## Elastic constant C33, longitudinal speed of sound and formation energy of crystals of space group P3m1

Below are 7 crystals of space group P3m1, each with its elastic constant C33, longitudinal speed of sound and formation energy as calculated with SevenNet-0 in SevenNet.

| crystal | C33 (GPa) | longitudinal speed of sound (km/s) | formation energy (eV/atom) |
|---|---|---|---|
| InNi2AgBi | 119.9 | 3.412 | 0.017 |
| AlIn2As3 | 80.3 | 4.006 | -0.303 |
| ScGaIn4N6 | 196.7 | 5.592 | -0.305 |
| Zr3Ni2RuSi3 | 157.3 | 5.252 | -0.509 |
| Zr2HfTi3N6 | 345.0 | 7.433 | -1.731 |
| YAlO3 | 33.7 | 4.990 | -3.023 |
| LaGdO3 | 140.7 | 4.597 | -3.458 |

The elastic constant C33 ranges from 33.7 GPa for YAlO3 up to 345.0 GPa for Zr2HfTi3N6. Crystals with a higher elastic constant C33 mostly have a higher longitudinal speed of sound too. Compare InNi2AgBi and YAlO3. The elastic constant C33 of InNi2AgBi is higher, 119.9 GPa against 33.7 GPa, but its longitudinal speed of sound is lower: 3.412 km/s against 4.990 km/s. Some of these crystals exist only on paper, and calculations like these do not tell whether all of them can be made.